## The net spin moment per atom and density of states near the Fermi level of films that contain nickel

The table below lists the net spin moment per atom and density of states near the Fermi level of 8 films that contain nickel, all calculated with WC in FLEUR MaX-R8.1. The crystal structures were relaxed beforehand with PBEsol, a different method from the one used for these values.

| crystal | crystal structure | film | net moment per atom (μB) | DOS within 0.2 eV of the Fermi level (states/eV per atom) |
|---|---|---|---|---|
| NiPd(110) | – | 9 Å, Pd at the surface | 0.5 | 1.7 |
| Ni3Pd2(100) | – | 7 Å, Pd at the surface | 0.6 | 1.6 |
| Ni3AuPd(100) | – | 7 Å, Au at the surface | 0.5 | 1.6 |
| Ni2AgAu(110) | – | 8 Å, Au at the surface | 0.2 | 1.4 |
| Co2NiCu(100) | I4/mmm | 6.9 Å | 1.0 | 1.3 |
| Fe3Ni(010) | Cmmm | 3.9 Å | 2.2 | 1.2 |
| FeNi(11-20) | R-3m | 7.4 Å | 1.7 | 1.0 |
| MnNi2Sb(110) | Heusler | 6.3 Å | 1.1 | 0.7 |

There is a clear tendency here for a higher density of states near the Fermi level to come with a smaller net spin moment per atom. Compare Fe3Ni(010) with MnNi2Sb(110). Fe3Ni(010) has a higher density of states near the Fermi level, 1.2 states/eV per atom against 0.7 states/eV per atom, and still its net spin moment per atom, at 2.2 μB, is larger than that of MnNi2Sb(110), at 1.1 μB. Among the 3 crystals that contain palladium, the mean net spin moment per atom is 0.5 μB. The remaining crystals average 1.2 μB.